The table below collects the density and lattice parameter c for 12 crystals of space group P6_3/mcm, computed with r2SCAN in the unnamed plane-wave code. One column doesn't come from the calculations at all. The mean atomic mass follows directly from each formula.

```json
[
  {"crystal": "W5Ge3", "mean atomic mass (u)": 142.14, "density (g/cm³)": 15.49, "c (Å)": 5.162},
  {"crystal": "Hf5CuSn3", "mean atomic mass (u)": 145.79, "density (g/cm³)": 11.89, "c (Å)": 5.799},
  {"crystal": "Lu5Sn3", "mean atomic mass (u)": 153.87, "density (g/cm³)": 9.77, "c (Å)": 6.360},
  {"crystal": "Zr5CuPb3", "mean atomic mass (u)": 126.81, "density (g/cm³)": 9.64, "c (Å)": 5.934},
  {"crystal": "Mo5Ge3", "mean atomic mass (u)": 87.20, "density (g/cm³)": 9.52, "c (Å)": 5.115},
  {"crystal": "La5Pb3Br", "mean atomic mass (u)": 155.12, "density (g/cm³)": 7.91, "c (Å)": 7.048},
  {"crystal": "La5In3", "mean atomic mass (u)": 129.88, "density (g/cm³)": 6.18, "c (Å)": 7.123},
  {"crystal": "Ti5Ga4", "mean atomic mass (u)": 57.58, "density (g/cm³)": 6.02, "c (Å)": 5.396},
  {"crystal": "Y5Si3Ge", "mean atomic mass (u)": 66.82, "density (g/cm³)": 4.71, "c (Å)": 6.382},
  {"crystal": "Ba3O", "mean atomic mass (u)": 107.00, "density (g/cm³)": 4.07, "c (Å)": 6.911},
  {"crystal": "Ba3N", "mean atomic mass (u)": 106.50, "density (g/cm³)": 3.84, "c (Å)": 7.033},
  {"crystal": "Ba3C", "mean atomic mass (u)": 106.00, "density (g/cm³)": 3.62, "c (Å)": 7.320}
]
```

As a rough rule in this table, a higher density goes along with a smaller lattice parameter c, with some exceptions. One exception is Hf5CuSn3 against Mo5Ge3: Hf5CuSn3 has the higher density (11.89 g/cm³ against 9.52 g/cm³), yet its lattice parameter c is larger, 5.799 Å against 5.115 Å. Of all the crystals here, W5Ge3 gives the highest density, 15.49 g/cm³, and Ba3C the lowest density, 3.62 g/cm³.